**Calculated band gaps for crystals that contain tin**

r2SCAN+D3(BJ) calculations in VASP 6.6.1 gave the band gaps listed here for 15 crystals that contain tin. These calculations used structures relaxed previously with PBE+D3(BJ). Unlike the other columns, the mean atomic mass followed directly from the formula.

```
crystal     structure  band gap (eV)  mean atomic mass (u)
SnBi2P2I2         R3m          0.000                121.77
CdCu2SnSe4         C2          0.000                 84.26
GeSnSeS3         P3m1          0.000                 61.08
CdSnSbP           R3m          0.268                 95.96
SnPbO2         P4/nmm          0.688                 89.48
MgCdSn2O4          Pm          0.716                 54.77
Sn2Se3S          C2/m          0.787                 84.40
Sn5Se7S3           Cm          0.874                 82.84
Sn2SeS3          P3m1          0.899                 68.76
SiSnS4           P2/m          0.905                 45.84
Sn4Se5S3         P3m1          0.939                 80.49
Sn3Se2S4         C2/m          1.098                 71.37
ZnCdSn2O4        P4mm          1.237                 59.90
BeSnS2             Cm          1.581                 47.96
Na2SnH6O6         R-3          3.980                 17.78
```

A mean band gap of 1.655 eV was found for the 4 crystals that contain oxygen, and of 0.668 eV for the others. On the whole, a larger band gap went with a lower mean atomic mass in this table. The comparison of Sn2Se3S with GeSnSeS3 ran the other way. With 0.787 eV against 0.000 eV, Sn2Se3S had the larger band gap, yet its mean atomic mass of 84.40 u was higher than the 61.08 u of GeSnSeS3. Likewise, Sn4Se5S3 had a larger band gap than MgCdSn2O4 (0.939 eV against 0.716 eV), while the mean atomic mass of Sn4Se5S3 (80.49 u) was higher than that of MgCdSn2O4 (54.77 u).

Some of the crystals considered exist only on paper, and calculations of this kind do not show which of them can be made.